## The mean nearest-neighbour distance and density of states near the Fermi level of films with (001) faces from calculation

I ran PBE+D3(BJ) calculations in CP2K 2026.2 for 8 films with (001) faces, and the table gives their mean nearest-neighbour distance and density of states near the Fermi level.

```
crystal       crystal structure                     film  mean nearest-neighbour distance (Å)  DOS within 0.2 eV of the Fermi level (states/eV per atom)
AlCu(001)                     –   7 Å, Al at the surface                                2.530                                                       0.48
CuSb(001)                     –   7 Å, Sb at the surface                                2.530                                                       0.29
CaSi(001)                  Cmcm                    5.8 Å                                2.734                                                       1.08
SrCuO2(001)                Cmcm                    5.9 Å                                2.047                                                       0.72
Cu(001)                       –   7 Å, Cu at the surface                                2.529                                                       0.35
Al4Cu(001)                    –  12 Å, Al at the surface                                2.630                                                       0.39
Al3InCu(001)                  –  12 Å, In at the surface                                2.660                                                       0.45
CuSn(001)                     –   7 Å, Sn at the surface                                2.530                                                       0.28
```

At the top of the density of states near the Fermi level range is CaSi(001) with 1.08 states/eV per atom, and at the bottom is CuSn(001) with 0.28 states/eV per atom. In this table, the mean nearest-neighbour distance and the density of states near the Fermi level show no clear relation.